### Computed mean nearest-neighbour distance and surface energy of films that contain titanium

This table gives computed mean nearest-neighbour distance and surface energy for 12 films that contain titanium. The calculations used PET-MAD-S 1.6 as implemented in UPET.

| crystal | crystal structure | film | mean nearest-neighbour distance (Å) | surface energy (J/m²) |
|---|---|---|---|---|
| Ti2N(001) | rutile | 4.5 Å | 1.9515 | 3.00 |
| Ti3Be2Ga(10-10) | P-3m1 | 3.7 Å | 2.3864 | 2.29 |
| TiVS2(010) | Pmc2_1 | 5.8 Å | 2.3158 | 1.75 |
| TiTaNb2C4(110) | P4mm | 4.4 Å | 2.1512 | 1.89 |
| HfTiSi2(010) | P2_1/m | 5.5 Å | 2.4857 | 2.02 |
| Ti2SiSn(100) | Pmn2_1 | 7.6 Å | 2.6091 | 1.54 |
| Ti2CN(11-20) | R-3m | 6.1 Å | 1.9967 | 3.44 |
| TiSiC2(11-20) | R3m | 6.4 Å | 1.8682 | 2.10 |
| Hf2TiC3(010) | Cmmm | 13.5 Å | 2.2142 | 1.97 |
| TiW(001) | P2_1/m | 10.3 Å | 2.6239 | 2.71 |
| ZrTiO4(100) | I-4m2 | 7.8 Å | 1.9066 | 0.78 |
| ZrTi3N4(11-20) | R-3m | 6.1 Å | 2.0292 | 2.93 |

In this set, the mean nearest-neighbour distance does not follow the surface energy in any clear way. At 3.44 J/m², Ti2CN(11-20) shows the highest surface energy of the set. ZrTiO4(100) shows the lowest, with 0.78 J/m².